Crystals that contain tellurium: reflectance at 589 nm, band gap and extinction coefficient at 589 nm

I calculated the reflectance at 589 nm, band gap and extinction coefficient at 589 nm for 7 crystals that contain tellurium with WC, using GPAW 26.7.0, and list the results below.

```
crystal     structure  reflectance at 589 nm (%)  band gap (eV)  extinction coefficient at 589 nm
Ag4TeSe5         I4/m                         64           0.00                               3.9
Ag4TeSe2S3       C2/m                         56           0.00                               3.3
Ag4TeS5          I4/m                         51           0.00                               3.0
Ga2TeSeS           Cc                         31           1.68                               0.3
AlGaTeSeS          Cc                         28           1.79                               0.1
Al2TeSeS           Cc                         24           2.45                               0.0
TeO2         P4_12_12                         21           2.90                               0.0
```

Crystals with a higher reflectance at 589 nm mostly have a smaller band gap. I find a mean band gap of 0.00 eV for the 3 crystals that contain silver and of 2.21 eV for the remainder.